**Computed net spin moment per atom and volume per atom for crystals that contain cobalt**

For 9 crystals that contain cobalt, the table gives the net spin moment per atom and volume per atom as PBE calculations in VASP 6.6.1 yield them.

| crystal | net moment per atom (μB) | volume per atom (Å³) |
|---|---|---|
| Cd2Co3Cu3N2 (P-4m2) | 0.22 | 11.9 |
| Ta3AlCo8 (R3m) | 0.25 | 12.4 |
| Ti2VCo3Si3 (Amm2) | 0.13 | 12.7 |
| YCo4C (P6/mmm) | 0.47 | 12.1 |
| Lu2CoGe2 (C2/m) | 0.00 | 18.7 |
| Co2Ni2Cu3Pd (Pmm2) | 0.57 | 11.9 |
| FeCo7 (Pmm2) | 1.70 | 10.9 |
| NdCoO3 (cubic perovskite) | 0.94 | 10.9 |
| BaCoSnS4 (I-4) | 0.43 | 28.0 |

The table shows a tendency for the volume per atom to decrease as the net spin moment per atom increases. One exception involves BaCoSnS4 and Cd2Co3Cu3N2. Although BaCoSnS4 has the larger net spin moment per atom, with 0.43 μB against 0.22 μB, its volume per atom of 28.0 Å³ is larger than that of Cd2Co3Cu3N2, 11.9 Å³.